Poisson's ratio, Young's modulus and minimum optical phonon frequency across crystals that contain silicon

In this section we look at 11 crystals that contain silicon, whose Poisson's ratio, Young's modulus and minimum optical phonon frequency were calculated with PBEsol in the unnamed code and are given in the table below.

```
crystal         structure  Poisson's ratio  Young's modulus (GPa)  min. optical phonon at Γ (cm⁻¹)
Ag2SiSe3           Cmc2_1            0.374                     40                            23.51
BeCdSi2As4            I-4            0.257                    107                            70.66
Sr3TaAl3Si2O14       P321            0.284                    134                            74.12
SiGeSnN4           P2_1/m            0.346                    162                            86.54
TiTaSiC3             Imm2            0.241                    436                           111.11
MgTa2SiO8              P2            0.299                    248                           114.01
TaNiSi4              R-3m            0.303                    191                           114.90
HfNiSi4              R-3m            0.284                    186                           115.24
HfTiSi              P-62m            0.244                    235                           119.82
W4Si3Ge5             Imm2            0.180                    394                           122.30
Ti2SiC             Pmc2_1            0.225                    335                           208.13
```

The minimum optical phonon frequency is highest for Ti2SiC, where it reaches 208.13 cm⁻¹, and lowest for Ag2SiSe3, where it comes to 23.51 cm⁻¹. In most cases, a crystal with a higher Young's modulus also has a higher minimum optical phonon frequency, though this should be read as a tendency rather than a strict rule. The tendency does not hold for TiTaSiC3 and HfTiSi. With a higher Young's modulus (436 GPa against 235 GPa), TiTaSiC3 still has a lower minimum optical phonon frequency (111.11 cm⁻¹ against 119.82 cm⁻¹). If we separate out the 3 crystals that contain titanium, their mean minimum optical phonon frequency comes to 146.35 cm⁻¹, compared with 90.16 cm⁻¹ for the others.